Results for crystals that contain lithium: band gaps

We computed band gaps with HSE06@PBE in GPAW 26.7.0 for 14 crystals that contain lithium, and the table gives the results. The crystal structures had been relaxed beforehand, using PBE+D3(BJ). The mean atomic mass in the table is not a calculated result: it follows directly from the chemical formula.

| crystal | structure | mean atomic mass (u) | band gap (eV) |
|---|---|---|---|
| LiSe2ClO2 | Imm2 | 39 | 1.694 |
| LiBiCl4 | C2/m | 60 | 3.739 |
| LiBiO2 | P-6m2 | 62 | 1.785 |
| LiBiBr4 | C2/m | 89 | 3.179 |
| LiH2N | P-42_1m | 6 | 5.355 |
| LiYH2F2 | R3m | 23 | 4.949 |
| Li2TeO3 | C2/c | 32 | 4.566 |
| LiH3CO3 | Pna2_1 | 9 | 7.254 |
| Li4I2O | I4/mmm | 43 | 5.334 |
| LiBiI4 | C2/m | 121 | 2.703 |
| LiPH2O2 | C2/m | 12 | 6.758 |
| LiIO4 | I4_1/a | 33 | 3.635 |
| LiAsNF | R3m | 29 | 2.538 |
| LiH2N | Pccn | 6 | 4.625 |

There is a clear tendency in the table for a larger band gap to come with a lower mean atomic mass. The tendency does not hold for LiBiCl4 compared with LiAsNF. Although the band gap of LiBiCl4 is larger, at 3.739 eV against 2.538 eV, its mean atomic mass of 60 u is higher than the 29 u of LiAsNF. The 5 crystals that contain hydrogen have a mean band gap of 5.788 eV, and the others one of 3.241 eV.